### Calculated distance to the site's neighbours and gap between filled and empty levels of point defects in crystals that contain tin

For 8 point defects in crystals that contain tin, the distance to the site's neighbours and gap between filled and empty levels were calculated with HSE06, using the unnamed plane-wave code, and are collected in the following table.

```json
[
  {"crystal": "SnTe", "crystal structure": "rock salt", "defect": "I-doped, cell of 32 atoms", "mean distance to neighbours (Å)": 3.3107, "gap between filled and empty levels (eV)": 0.0},
  {"crystal": "Cd2SnO4", "crystal structure": "Pbam", "defect": "Ge-doped, cell of 28 atoms", "mean distance to neighbours (Å)": 1.9454, "gap between filled and empty levels (eV)": 2.1},
  {"crystal": "SnO2", "crystal structure": "Pa-3", "defect": "Te-doped, cell of 24 atoms", "mean distance to neighbours (Å)": 2.1584, "gap between filled and empty levels (eV)": 2.5},
  {"crystal": "Cu2ZnSnSe4", "crystal structure": "I-42m", "defect": "Pb-doped, cell of 40 atoms", "mean distance to neighbours (Å)": 2.6558, "gap between filled and empty levels (eV)": 0.5},
  {"crystal": "Sn3TeSe8", "crystal structure": "–", "defect": "Bi-doped, sheet, cell of 36 atoms", "mean distance to neighbours (Å)": 2.9228, "gap between filled and empty levels (eV)": 0.0},
  {"crystal": "Cu2ZnSnS4", "crystal structure": "I-4", "defect": "Se-doped, cell of 32 atoms", "mean distance to neighbours (Å)": 2.6590, "gap between filled and empty levels (eV)": 1.4},
  {"crystal": "CdSiSnO5", "crystal structure": "C2/c", "defect": "Ga-doped, cell of 32 atoms", "mean distance to neighbours (Å)": 1.8293, "gap between filled and empty levels (eV)": 1.4},
  {"crystal": "ZnSnP2", "crystal structure": "I-42d", "defect": "25% Te", "mean distance to neighbours (Å)": 2.8517, "gap between filled and empty levels (eV)": 0.7}
]
```

The largest distance to the site's neighbours in the table is found for I-doped SnTe (3.3107 Å), and the smallest for Ga-doped CdSiSnO5 (1.8293 Å). A tendency can be seen for the distance to the site's neighbours to be smaller where the gap between filled and empty levels is larger. Against this tendency, Te-doped SnO2 has a larger gap between filled and empty levels than Ga-doped CdSiSnO5 (2.5 eV against 1.4 eV) and still a larger distance to the site's neighbours (2.1584 Å against 1.8293 Å). The 3 crystals that contain oxygen have a mean distance to the site's neighbours of 1.9777 Å, and the others one of 2.8800 Å.